Calculated values of the substitution energy and distance to the site's neighbours for 19 point defects in crystals that contain oxygen are collected in the table. The calculations used PBEsol in VASP.

```
crystal    crystal structure                      defect  substitution energy (eV)  mean distance to neighbours (Å)
Si3GeO8                 C2/m   N-doped, cell of 36 atoms                     4.497                           1.8278
CuO                 P4_2/mmc   N-doped, cell of 32 atoms                     2.493                           1.8892
MgZn5O6                 P3m1  Ga-doped, cell of 36 atoms                    −0.267                           1.8902
Sr2HfTiO6               I4/m  Ni-doped, cell of 40 atoms                     8.063                           1.9027
Al2GaInO6              P-3m1  Ti-doped, cell of 40 atoms                     1.360                           1.9257
WMoO6                   Cmcm  Nb-doped, cell of 32 atoms                    −0.046                           1.9305
SiGeO4                C222_1  Ag-doped, cell of 24 atoms                    10.902                           1.9501
GeSn3O8                 Pmmm  Al-doped, cell of 24 atoms                    −1.296                           1.9642
MgZnO2                    Cm  Cu-doped, cell of 36 atoms                     2.663                           1.9874
Sr2ZrTiO6               I4/m  Nb-doped, cell of 40 atoms                     1.936                           1.9987
MgRh2O4               spinel  Zn-doped, cell of 28 atoms                     2.426                           2.0013
NiWO4                   P2/c  Cu-doped, cell of 24 atoms                     0.620                           2.0578
K3BiO3                 P2_13  Pb-doped, cell of 28 atoms                     1.522                           2.1114
In2O3                   R-3c  Sn-doped, cell of 30 atoms                     0.238                           2.1315
AlGa2InO6                 R3  Sn-doped, cell of 40 atoms                     1.380                           2.1696
Be3CdO4                   Pm  In-doped, cell of 32 atoms                     0.296                           2.1759
ZnSnO3                   R32  In-doped, cell of 40 atoms                     1.986                           2.1843
Zn2Sn3O8              P6_3mc  In-doped, cell of 26 atoms                     0.023                           2.2061
Al2O3                   R-3c  Pb-doped, cell of 40 atoms                     8.492                           2.2453
```

The substitution energy ranges from −1.296 eV for Al-doped GeSn3O8 to 10.902 eV for Ag-doped SiGeO4. Comparing the substitution energy with the distance to the site's neighbours does not reveal any clear pattern here.